The table gives formation energy and band gap of 6 crystals that contain zirconium. These are calculated values, obtained with PBEsol in VASP. Mean atomic mass comes from the chemical formula, not from the calculations.

```
crystal            mean atomic mass (u)  formation energy (eV/atom)  band gap (eV)
BaSr3Zr2O8 (Amm2)                  50.8                     −3.2102            3.1
Zr2HfTiO8 (Amm2)                   44.7                     −3.4142            2.8
ZrSnO4 (P-4m2)                     45.7                     −2.5836            1.8
ZrCd2SiO6 (Fm-3m)                  44.0                     −2.1714            0.0
Zr2HfC3 (I4/mmm)                   66.2                     −0.9638            0.0
Zr2BC (P4/mmm)                     51.3                     −0.6470            0.0
```

The trend is negative. Crystals whose band gap is larger usually show a lower formation energy. BaSr3Zr2O8 and Zr2HfTiO8 do not fit. With 3.1 eV against 2.8 eV, BaSr3Zr2O8 has the larger band gap. Its formation energy, −3.2102 eV/atom, is nonetheless higher than that of Zr2HfTiO8, −3.4142 eV/atom.